# Density of states near the Fermi level, maximum shift of a host atom and outward shift of the neighbours across a set of point defects in crystals that contain niobium

We have now calculated the density of states near the Fermi level, maximum shift of a host atom and outward shift of the neighbours for 14 point defects in crystals that contain niobium, using PBEsol in Quantum ESPRESSO 7.5, and the results are collected in the table.

```
crystal     crystal structure                                      defect  DOS within 0.4 eV of the Fermi level (states/eV per atom)  max. shift of a host atom (Å)  mean outward shift of neighbours (Å)
Ti3NbO8                  Cmmm  Ti vacancy (site 2 of 2), cell of 23 atoms                                                       0.51                          0.180                                   0.1
TiNb2Al9                 C2/m  Al vacancy (site 2 of 5), cell of 35 atoms                                                       0.40                          0.172                                  -0.1
NbReSi                  P-62m  Si vacancy (6-fold site), cell of 26 atoms                                                       0.40                          0.102                                  -0.1
NbC                 rock salt                 C vacancy, cell of 53 atoms                                                       0.39                          0.085                                   0.1
Nb3WC4                  Pm-3m          Nb-on-W antisite, cell of 32 atoms                                                       0.38                          0.020                                   0.0
TiNbCN                 P4/mmm                Nb vacancy, cell of 31 atoms                                                       0.37                          0.079                                   0.0
Ta2NbVC4                 Pmm2                 V vacancy, cell of 31 atoms                                                       0.37                          0.108                                   0.0
TaNbC2                  P-6m2                Ta vacancy, cell of 31 atoms                                                       0.35                          0.114                                   0.1
ZrNbC2                   R-3m         Nb-on-Zr antisite, cell of 28 atoms                                                       0.32                          0.041                                   0.0
TiNb7N8                  Pmm2   N vacancy (site 1 of 4), cell of 31 atoms                                                       0.31                          0.046                                   0.0
TiTaNbC3                 Imm2         Nb-on-Ti antisite, cell of 30 atoms                                                       0.31                          0.031                                   0.0
HfNbCN                    R3m           C-on-N antisite, cell of 28 atoms                                                       0.30                          0.039                                   0.0
HfTa2Nb3N6               Amm2  Nb vacancy (site 1 of 3), cell of 23 atoms                                                       0.27                          0.074                                   0.1
TaNb3N4                    C2         Nb-on-Ta antisite, cell of 32 atoms                                                       0.11                          0.013                                   0.0
```

As a rough rule here, the larger the maximum shift of a host atom, the higher the density of states near the Fermi level. A case that breaks the pattern is the Nb vacancy in HfTa2Nb3N6 next to the Nb-on-W antisite in Nb3WC4. Its maximum shift of a host atom is larger, 0.074 Å compared with 0.020 Å, and still its density of states near the Fermi level is lower, 0.27 states/eV per atom compared with 0.38 states/eV per atom. Likewise, the Ta vacancy in TaNbC2 has a larger maximum shift of a host atom than the C vacancy in NbC (0.114 Å and 0.085 Å), while its density of states near the Fermi level is lower, with 0.35 states/eV per atom for the Ta vacancy in TaNbC2 and 0.39 states/eV per atom for the C vacancy in NbC. The density of states near the Fermi level ranges from 0.11 states/eV per atom for the Nb-on-Ta antisite in TaNb3N4 up to 0.51 states/eV per atom for the Ti vacancy in Ti3NbO8. If we take only the 5 crystals that contain nitrogen, their mean density of states near the Fermi level is 0.27 states/eV per atom, while the rest of the table averages 0.38 states/eV per atom.